Band gap and density in a set of crystals that contain tellurium

For 12 crystals that contain tellurium, the band gap and density were calculated with SCAN using GPAW 26.7.0, and the results are collected in the table below.

```
crystal        structure  band gap (eV)  density (g/cm³)
Cd12Te2Se9S           Cm           0.96            5.567
Cd2TeSe            P-4m2           0.81            5.697
HgCdTe2             P3m1           0.00            6.871
InTe           rock salt           0.00            6.797
HgTe         zinc blende           0.00            8.006
PbTe           NiAs type           0.20            8.022
CdTe            wurtzite           1.05            5.766
MgTe            wurtzite           3.10            3.743
TaTe4             P4/mcc           0.00            7.793
Zn8TeSeS6             Cm           1.39            4.616
Mg8TeSeS6             Cm           2.45            2.542
Cd2TeSe             P3m1           0.56            5.691
```

The highest density in the table belongs to PbTe (8.022 g/cm³). The lowest density belongs to Mg8TeSeS6 (2.542 g/cm³). As a rule, though not without exceptions, the crystals with a larger band gap are those with a lower density.

PbTe and HgCdTe2 illustrate an exception: the band gap of PbTe (0.20 eV) is larger than that of HgCdTe2 (0.00 eV), but the density of PbTe (8.022 g/cm³) is higher than that of HgCdTe2 (6.871 g/cm³). Splitting the table, the 3 entries that contain sulfur average 4.242 g/cm³ in density, compared with 6.487 g/cm³ for the others.